The table below lists the density and formation energy of 10 crystals of space group Pnma, calculated with PBEsol in VASP. Keep in mind that the mean atomic mass comes straight from the formula, not from the calculations.

| crystal | density (g/cm³) | formation energy (eV/atom) | mean atomic mass (u) |
|---|---|---|---|
| GaIr | 14.8 | −0.29 | 130.97 |
| CeNiSn | 8.6 | −0.59 | 105.84 |
| ZrGe | 7.4 | −0.90 | 81.93 |
| ZrGa | 7.1 | −0.68 | 80.47 |
| MoGe2 | 8.6 | −0.24 | 80.40 |
| MgNi2P | 5.8 | −0.62 | 43.17 |
| CdTiO3 | 6.3 | −2.34 | 41.65 |
| MgGeO3 | 5.2 | −2.18 | 28.99 |
| Ti2O3 | 5.4 | −3.06 | 28.75 |
| Li3PO4 | 2.4 | −2.49 | 14.47 |

- Looking at the density, Li3PO4 is at the low end of the table with 2.4 g/cm³ and GaIr at the high end with 14.8 g/cm³.
- In general, where the density is higher, the mean atomic mass is higher too, with some exceptions.
- MoGe2 does not fit this tendency. Its density is higher than that of ZrGe (8.6 g/cm³ against 7.4 g/cm³), yet its mean atomic mass is lower (80.40 u against 81.93 u).
- Why is ZrGe less dense than MoGe2 when its atoms are heavier? Its volume per atom is larger, 18.35 Å³ against 15.49 Å³. Density equals mean atomic mass divided by volume per atom, so the extra room is enough to give ZrGe the lower value.
- For the 4 crystals that contain oxygen, the mean density is 4.8 g/cm³, while the other crystals average 8.7 g/cm³.